Films that contain oxygen and their minimum direct gap, ionisation energy and electron affinity

The following table gathers calculated minimum direct gap, ionisation energy and electron affinity for 7 films that contain oxygen. The calculations were performed in CP2K 2026.2 at the optB88-vdW level. The calculations start from structures that had been relaxed with r2SCAN.

| crystal | crystal structure | film | minimum direct gap (eV) | ionisation energy (eV) | electron affinity (eV) |
|---|---|---|---|---|---|
| Cs2O(11-20) | R-3m | 6.2 Å | 0.723 | 2.6 | 1.926 |
| GaCuO2(11-20) | R-3m | 8.9 Å | 0.584 | 4.9 | 4.355 |
| NaSbO3(11-20) | R-3 | 5.3 Å | 2.354 | 7.0 | 4.647 |
| SrBi2O6(11-20) | P-31m | 5.6 Å | 0.919 | 7.4 | 6.492 |
| HfTiO4(100) | I-4m2 | 3.9 Å | 3.999 | 7.5 | 3.811 |
| HfO2(001) | Pbca | 15.2 Å | 3.747 | 7.6 | 3.838 |
| NaReO4(001) | I4_1/a | 11.5 Å | 3.527 | 8.4 | 4.825 |

At 3.999 eV, the minimum direct gap of HfTiO4(100) is the largest in the table, whereas that of GaCuO2(11-20), at 0.584 eV, is the smallest. A higher ionisation energy tends to accompany a larger minimum direct gap in this table. The tendency does not hold for NaReO4(001) and HfTiO4(100). Although the ionisation energy of NaReO4(001) is higher (8.4 eV as against 7.5 eV), its minimum direct gap of 3.527 eV is smaller than the 3.999 eV of HfTiO4(100). A similar ionisation energy does not guarantee a similar minimum direct gap: SrBi2O6(11-20) (7.4 eV) and HfTiO4(100) (7.5 eV) have minimum direct gaps of 0.919 eV and 3.999 eV respectively.